The table below collects the band gaps for 7 crystals of three elements, computed with RPBE in ABINIT. These calculations start from structures relaxed earlier with another method, namely PBEsol. Mean atomic mass is different: there is no calculation behind it, just the chemical formula.

| crystal | structure | band gap (eV) | mean atomic mass (u) |
|---|---|---|---|
| Ga2InAs3 | I-4m2 | 0.185 | 79.84 |
| ZrW3Si8 | Cm | 0.000 | 72.29 |
| Zn3SbN | Pm-3m | 0.000 | 66.38 |
| Hf3GeO8 | P-4m2 | 1.316 | 61.34 |
| ZrHfO4 | Pban | 4.352 | 55.62 |
| RbTcO4 | I4_1/a | 3.613 | 41.08 |
| SnSiO4 | P2 | 2.915 | 35.13 |

Averaging the band gap over the 4 crystals that contain oxygen gives 3.049 eV. Over the others it gives 0.062 eV. On the whole, mean atomic mass and band gap pull in opposite directions, in the sense that crystals whose mean atomic mass is higher mostly have a smaller band gap. One exception is ZrHfO4 against SnSiO4: ZrHfO4 has the higher mean atomic mass (55.62 u against 35.13 u), yet its band gap is larger, 4.352 eV against 2.915 eV.

Here the method is RPBE, and its band gaps are usually smaller than measured ones.